**Results for crystals of the CsCl type: volume per atom and density**

For 12 crystals of the CsCl type, the table gives the volume per atom and density as we calculate them with SCAN, using VASP.

| crystal | volume per atom (Å³) | density (g/cm³) |
|---|---|---|
| InSn | 26.7 | 7.3 |
| WMo | 15.6 | 14.9 |
| ZrRh | 17.4 | 9.2 |
| VCr | 12.0 | 7.1 |
| GaRu | 13.3 | 10.7 |
| AlIn | 21.1 | 5.6 |
| TiNb | 17.3 | 6.8 |
| TaAg | 17.2 | 13.9 |
| AlPd | 13.9 | 7.9 |
| TiMo | 15.6 | 7.6 |
| PbSe | 26.3 | 9.0 |
| AgF | 13.1 | 8.1 |

In this table, density and volume per atom show no clear relation. Density equals the mean atomic mass divided by the volume per atom. With the mass in u and the volume in Å³, multiplying by 1.6605 gives g/cm³.